Using PET-OMat-S as implemented in UPET, the lattice parameter a, density and formation energy were computed for 15 crystals of the WC type. The table summarizes these values.

```
crystal	a (Å)	density (g/cm³)	formation energy (eV/atom)
LuTe	4.0208	9.02	-1.12
ZrN	3.1370	7.02	-1.43
HfGa	3.1039	10.59	-0.27
AlAg	2.9581	6.65	-0.06
NbAl	2.9575	5.70	-0.19
TaAl	2.9339	10.02	-0.17
MoN	2.8634	8.98	-0.40
AuPt	2.8404	19.47	0.04
TaCu	2.7992	13.09	0.25
RuMo	2.7694	11.10	0.07
PtIr	2.7656	21.27	0.16
VAl	2.7634	4.43	-0.14
IrRu	2.7402	17.23	-0.03
NiPd	2.6917	10.30	0.08
CuRh	2.6545	10.46	0.09
```

The formation energy and the lattice parameter a tend to move in opposite directions: most crystals with a higher formation energy have a smaller lattice parameter a. Not every pair follows this rule. With 0.25 eV/atom against -0.03 eV/atom, TaCu has a higher formation energy than IrRu, but its lattice parameter a is larger: 2.7992 Å compared with 2.7402 Å.

AlAg and MoN also do not follow the tendency. Of the two, AlAg has the higher formation energy, -0.06 eV/atom against -0.40 eV/atom. Its lattice parameter a, however, is larger, at 2.9581 Å against 2.8634 Å for MoN. Exchanging one element for its heavier neighbour in the same group does not shift the lattice parameter a consistently, as the series VAl 2.7634 Å, NbAl 2.9575 Å, TaAl 2.9339 Å shows. In this set, LuTe stands at the top in lattice parameter a, with 4.0208 Å, and CuRh at the bottom, with 2.6545 Å.